Calculated density, formation energy and mean nearest-neighbour distance for crystals of space group P4/mmm that contain sulfur

For 13 crystals of space group P4/mmm that contain sulfur, I calculated the density, formation energy and mean nearest-neighbour distance with PBEsol in VASP 6.6.1, and the results are in the table below. Only the mean atomic mass is not a result of the calculations, since it follows from the formula.

| crystal | density (g/cm³) | formation energy (eV/atom) | mean nearest-neighbour distance (Å) | mean atomic mass (u) |
|---|---|---|---|---|
| Zn2Cd2SO3 | 6.8 | −0.904 | 2.194 | 54.45 |
| In8Te3SO8 | 7.2 | −0.964 | 2.387 | 73.07 |
| BaAlS2F | 4.4 | −2.077 | 2.395 | 49.49 |
| La2NbCoS6 | 5.3 | −1.270 | 2.431 | 62.20 |
| SrCaW2S6 | 5.5 | −0.881 | 2.518 | 68.77 |
| Ti2SnPbS6 | 4.9 | −0.767 | 2.537 | 61.40 |
| SrTi2SnS6 | 4.0 | −1.149 | 2.540 | 49.44 |
| Mg4As2S | 3.1 | −0.563 | 2.634 | 39.87 |
| Zr3HfS8 | 5.0 | −1.331 | 2.671 | 59.05 |
| Zn2In2Se3S | 6.3 | −0.422 | 2.742 | 78.67 |
| CdSn2PbS4 | 6.1 | −0.469 | 2.852 | 85.66 |
| CdSnPb2S4 | 6.8 | −0.482 | 2.875 | 96.72 |
| SnPbTeS | 7.0 | −0.338 | 3.053 | 121.39 |

On the whole, the formation energy rises with the mean nearest-neighbour distance in this table. Zr3HfS8 and Zn2Cd2SO3 go the other way. The mean nearest-neighbour distance is 2.671 Å for Zr3HfS8 and 2.194 Å for Zn2Cd2SO3, so larger for Zr3HfS8, but the formation energy of Zr3HfS8 is lower, −1.331 eV/atom against −0.904 eV/atom. The same goes for La2NbCoS6 compared with In8Te3SO8. Its mean nearest-neighbour distance is larger, 2.431 Å versus 2.387 Å, but its formation energy, at −1.270 eV/atom, is lower than the −0.964 eV/atom of In8Te3SO8. For In8Te3SO8 and BaAlS2F, a similar mean nearest-neighbour distance (2.387 Å, 2.395 Å) goes with a clearly different formation energy (−0.964 eV/atom, −2.077 eV/atom). SnPbTeS has the largest mean nearest-neighbour distance in the table, at 3.053 Å, and Zn2Cd2SO3 the smallest, at 2.194 Å.